### Distance to the site's neighbours, change in volume per atom and maximum atomic spin moment of point defects in crystals that contain lutetium

Each of the 9 point defects in crystals that contain lutetium in the table was calculated with PBEsol in the unnamed code, and the columns give the distance to the site's neighbours, change in volume per atom and maximum atomic spin moment that came out.

```json
[
  {"crystal": "LuYO2F2", "crystal structure": "R3m", "defect": "Se-doped, cell of 24 atoms", "mean distance to neighbours (Å)": 3.12, "change in volume (%)": 22.763, "max. spin moment of an atom (μB)": 0.555},
  {"crystal": "Lu4S5O", "crystal structure": "C2", "defect": "20% As", "mean distance to neighbours (Å)": 2.84, "change in volume (%)": 2.246, "max. spin moment of an atom (μB)": 0.327},
  {"crystal": "SrLu2O4", "crystal structure": "Cmcm", "defect": "In-doped, cell of 28 atoms", "mean distance to neighbours (Å)": 2.58, "change in volume (%)": 0.090, "max. spin moment of an atom (μB)": 0.177},
  {"crystal": "LaLuY2O6", "crystal structure": "Pm", "defect": "Sr-doped, cell of 30 atoms", "mean distance to neighbours (Å)": 2.57, "change in volume (%)": 2.746, "max. spin moment of an atom (μB)": 0.370},
  {"crystal": "Lu3GaO6", "crystal structure": "R-3", "defect": "Cd-doped, cell of 40 atoms", "mean distance to neighbours (Å)": 2.19, "change in volume (%)": 2.284, "max. spin moment of an atom (μB)": 0.093},
  {"crystal": "LuCu2O4", "crystal structure": "I4_1/a", "defect": "Cd-doped, cell of 28 atoms", "mean distance to neighbours (Å)": 2.18, "change in volume (%)": 2.785, "max. spin moment of an atom (μB)": 0.344},
  {"crystal": "LuVO4", "crystal structure": "I4_1/amd", "defect": "4.17% P", "mean distance to neighbours (Å)": 2.11, "change in volume (%)": 3.025, "max. spin moment of an atom (μB)": 0.323},
  {"crystal": "LuAlGa2O6", "crystal structure": "R3", "defect": "Mg-doped, cell of 40 atoms", "mean distance to neighbours (Å)": 2.06, "change in volume (%)": 1.751, "max. spin moment of an atom (μB)": 0.071},
  {"crystal": "LuAsO4", "crystal structure": "I4_1/amd", "defect": "Ge-doped, cell of 48 atoms", "mean distance to neighbours (Å)": 1.76, "change in volume (%)": 0.344, "max. spin moment of an atom (μB)": 0.128}
]
```

The change in volume per atom spans the range from 0.090 % for In-doped SrLu2O4 to 22.763 % for Se-doped LuYO2F2. If you compare two crystals from the table, the one with the larger change in volume per atom usually also has the larger maximum atomic spin moment. The tendency does not hold for Cd-doped Lu3GaO6 and In-doped SrLu2O4. The change in volume per atom of Cd-doped Lu3GaO6 is larger, 2.284 % compared with 0.090 %, but its maximum atomic spin moment, 0.093 μB, is smaller than that of In-doped SrLu2O4, 0.177 μB. A further exception is LuVO4 with 4.17% P compared with Sr-doped LaLuY2O6: LuVO4 with 4.17% P has the larger change in volume per atom (3.025 % against 2.746 %), yet its maximum atomic spin moment is smaller (0.323 μB against 0.370 μB). For Lu4S5O with 20% As the change in volume per atom is 2.246 %, for Cd-doped Lu3GaO6 it is 2.284 %, almost the same. Their maximum atomic spin moment, on the other hand, is 0.327 μB and 0.093 μB.